## Results for crystals of space group Pmmm, densities of states near the Fermi level

Calculated here with PBE in GPAW: densities of states near the Fermi level of 12 crystals of space group Pmmm, one row per crystal. Unlike the other columns, the mean atomic mass was not obtained from the calculations. It follows from the formula. Not all of these crystals are known to be makeable, and calculations like these cannot tell. Some are paper crystals only.

```
crystal,DOS within 0.2 eV of the Fermi level (states/eV per atom),mean atomic mass (u)
PtRu5,1.085,116.7
Fe2Co3Pd3,0.862,76.0
Ti3VSi2Ge2,0.680,49.5
HfTi3Si4,0.577,54.3
Ti2TaVSi4,0.546,55.0
CdSb,0.519,117.1
Zr2SiGe,0.405,70.8
AlCuAgPt,0.382,98.4
Al2NiPt,0.377,76.9
Sc4AlInFe2,0.371,54.2
Cu3Pt,0.359,96.4
Na3Cu3AsN,0.216,43.6
```

Plotted against each other, mean atomic mass and density of states near the Fermi level scatter without a clear trend in this set. At the top of the range sits PtRu5, with a density of states near the Fermi level of 1.085 states/eV per atom. Na3Cu3AsN is at the bottom with 0.216 states/eV per atom.